Calculated values (r2SCAN+rVV10, VASP) of the effective electron mass and band gap are tabulated for 12 crystals of two elements. The calculations used structures previously relaxed with rev-vdW-DF2. The mean atomic mass is not a calculated result. It follows from the formula.

```
crystal,structure,mean atomic mass (u),electron mass (mₑ),band gap (eV)
BN,P-6m2,12.4,0.768,4.870
BN,P6_3/mmc,12.4,0.539,4.089
MgO,rock salt,20.2,0.358,5.490
Ge2O3,Cmcm,38.7,0.810,2.509
CrCl3,R-3,39.6,2.830,2.354
GeO,Cmce,44.3,0.383,2.098
GeS,Cmcm,52.3,0.255,0.534
SnO,Cmce,67.4,0.297,1.575
SnO,Cmc2_1,67.4,0.293,1.577
SnS,Cmce,75.4,0.266,0.740
GeSe,R3m,75.8,0.394,0.487
Tl2O,R-3m,141.6,0.182,0.737
```

The effective electron mass ranges from 0.182 mₑ for Tl2O to 2.830 mₑ for CrCl3. The mean atomic mass and the effective electron mass tend to move in opposite directions. Against the tendency, the effective electron mass of GeSe is larger than that of GeS (0.394 mₑ against 0.255 mₑ), although GeSe has the higher mean atomic mass (75.8 u against 52.3 u).